I calculated the volume per atom and density of 8 crystals that contain platinum with PBEsol in VASP, and the table below lists the results. The mean atomic mass is fixed by the formula, so it is not part of the calculated results.

```
crystal	volume per atom (Å³)	mean atomic mass (u)	density (g/cm³)
Co2NiPtSi4 (Pmm2)	11.9	60	8.414
ZrPtGe (P4_2/mmc)	19.8	120	10.036
YPtSn2 (P4/mmm)	21.2	130	10.207
Ni2PdPtRu2Si3 (Amm2)	12.7	78	10.278
Fe2Co3Ni6Pt (Pm)	11.0	70	10.554
LaPtSn (Pnma)	23.4	151	10.727
LuIn2Pt (P4/mmm)	20.3	150	12.264
CoNiPt (P3m1)	12.3	104	14.093
```

Crystals with a higher mean atomic mass mostly have a larger volume per atom as well, though not in every case. I note Fe2Co3Ni6Pt as an exception. Against Co2NiPtSi4, it has the higher mean atomic mass (70 u against 60 u), while its volume per atom is smaller (11.0 Å³ against 11.9 Å³). Mean volume per atom: 12.0 Å³ over the 4 crystals that contain nickel, 21.2 Å³ over all others.

A caveat: calculations of this kind don't show which of these crystals can be made, and a few exist only in theory.